### Point defects in crystals that contain tellurium compared by outward shift of the neighbours and maximum shift of a host atom

Calculated with PET-MAD-S 1.6+D3(BJ) in UPET, the outward shift of the neighbours and maximum shift of a host atom of 10 point defects in crystals that contain tellurium are collected in the table below.

| crystal | crystal structure | defect | mean outward shift of neighbours (Å) | max. shift of a host atom (Å) |
|---|---|---|---|---|
| Bi3Sb3Te8Se | Cm | Sb-on-Bi antisite (site 2 of 3), cell of 30 atoms | -0.04 | 0.09 |
| Bi3SbTe6 | R3m | Bi vacancy (site 1 of 3), cell of 29 atoms | -0.05 | 0.29 |
| Sb4Te3S3 | – | Te vacancy (6-fold site), sheet, cell of 19 atoms | -0.10 | 0.89 |
| Bi2Sb4Te9 | Cm | Bi vacancy (site 2 of 2), cell of 29 atoms | 0.02 | 0.64 |
| BiSb3Te3Se3 | R3m | Sb vacancy (site 1 of 3), cell of 29 atoms | 0.02 | 0.17 |
| BiSbTe2Se | R3m | Bi-on-Sb antisite, cell of 35 atoms | 0.04 | 0.08 |
| Sb4Te5S | P1 | S-on-Te antisite (site 4 of 5), cell of 30 atoms | -0.08 | 0.20 |
| WTeSe | P6_3mc | W vacancy, cell of 23 atoms | -0.01 | 0.23 |
| Mo4TeSe4S3 | Cm | Te-on-Se antisite (site 4 of 4), cell of 24 atoms | 0.06 | 0.09 |
| Ga2TeSe | P3m1 | Ga vacancy (site 5 of 8), cell of 47 atoms | -0.68 | 2.14 |

The largest maximum shift of a host atom in the table belongs to the Ga vacancy in Ga2TeSe (2.14 Å), the smallest to the Bi-on-Sb antisite in BiSbTe2Se (0.08 Å). Crystals with a larger outward shift of the neighbours mostly have a smaller maximum shift of a host atom, though not in every case. Against the tendency, the Bi vacancy in Bi2Sb4Te9 shows a larger outward shift of the neighbours than the S-on-Te antisite in Sb4Te5S (0.02 Å vs. -0.08 Å), while its maximum shift of a host atom is larger (0.64 Å vs. 0.20 Å).